**Calculated density of states near the Fermi level and surface energy for films that contain zirconium**

The table below covers 9 films that contain zirconium. Its columns give the density of states near the Fermi level and surface energy. None of these values was measured. They come from PBE calculations in VASP 6.6.1.

```
crystal	crystal structure	film	DOS within 0.2 eV of the Fermi level (states/eV per atom)	surface energy (J/m²)
Zr3Ga2(100)	P4/mbm	3.7 Å	1.7	2.0
ZrCrRu2(110)	P4/mmm	4.5 Å	1.3	1.9
ZrHfCo4Si4(010)	C2/m	7.5 Å	1.0	2.6
ZrSi(010)	Pnma	3.8 Å	0.6	1.9
ZrTi2C3(10-10)	P-3m1	11.0 Å	0.5	3.8
ZrSi2(110)	Fddd	11.0 Å	0.5	2.0
ZrCoH3(100)	Cmcm	5.3 Å	0.4	1.8
ZrTaCN(11-20)	R3m	9.6 Å	0.3	2.7
ZrTa2C3(010)	Pmmn	6.8 Å	0.3	1.4
```

The 3 crystals that contain carbon have a mean density of states near the Fermi level of 0.4 states/eV per atom. For the others the mean is 0.9 states/eV per atom. There is no clear link between the density of states near the Fermi level and the surface energy here.